# Crystals of four elements: density of states near the Fermi level and c-axis Drude plasma energy

The table lists the density of states near the Fermi level and c-axis Drude plasma energy of 18 crystals of four elements, calculated with r2SCAN in VASP.

```
crystal    structure  DOS within 0.2 eV of the Fermi level (states/eV per atom)  c-axis Drude plasma energy (eV)
TiIrRuW         P4mm                                                      0.880                              2.4
TiWMoC2          R3m                                                      0.662                              4.3
NbGaRhRu        P4mm                                                      0.639                              4.3
NbAlRhRu        P4mm                                                      0.599                              4.4
AlRhRuW         P4mm                                                      0.579                              5.6
VWCO             R3m                                                      0.503                              1.6
TaWMoC2          R3m                                                      0.502                              3.8
VWPC             R3m                                                      0.485                              3.1
InAu2SnSb       P3m1                                                      0.435                              7.6
IrRuSiGe        P4mm                                                      0.426                              5.5
VWCN             R3m                                                      0.424                              2.6
HfWCN           P3m1                                                      0.369                              1.2
InAgAu2Sb       P3m1                                                      0.369                              5.6
ZrHfTiN3        I4mm                                                      0.332                              4.0
HfTaNbN3        I4mm                                                      0.303                              1.4
Zr2HfCN2       P-3m1                                                      0.273                              5.5
ZrHf2CN2        P3m1                                                      0.255                              5.9
AlInSbN          R3m                                                      0.168                              2.2
```

Among the crystals listed, the c-axis Drude plasma energy gives no clear indication of the density of states near the Fermi level. AlRhRuW and Zr2HfCN2 have nearly the same c-axis Drude plasma energy (5.6 eV and 5.5 eV) but clearly different values of density of states near the Fermi level (0.579 states/eV per atom and 0.273 states/eV per atom).